Band gaps of crystals of space group P3m1

This file holds band gaps for 6 crystals of space group P3m1. The values come from PW91+SOC calculations run in VASP 6.6.1. The structures used here come from an earlier relaxation with PBEsol. Mean atomic mass comes from the chemical formula, not from the calculations.

\begin{tabular}{lrr}
\hline
crystal & band gap (eV) & mean atomic mass (u) \\
\hline
Au3Bi2Sb & 0.000 & 188.4 \\
ScAlN2 & 3.298 & 25.0 \\
ScInN2 & 1.503 & 46.9 \\
PtSi2SnC2 & 0.000 & 65.7 \\
Ga3Bi2Sb & 0.000 & 124.8 \\
ScGaN2 & 2.213 & 35.7 \\
\hline
\end{tabular}

The table shows a trend. Where the mean atomic mass is higher, the band gap is mostly smaller. The 3 crystals that contain scandium have a mean band gap of 2.338 eV. The others have a mean of 0.000 eV. Replacing one element by the next one down its group lowers the band gap each time: ScAlN2 3.298 eV, ScGaN2 2.213 eV, ScInN2 1.503 eV.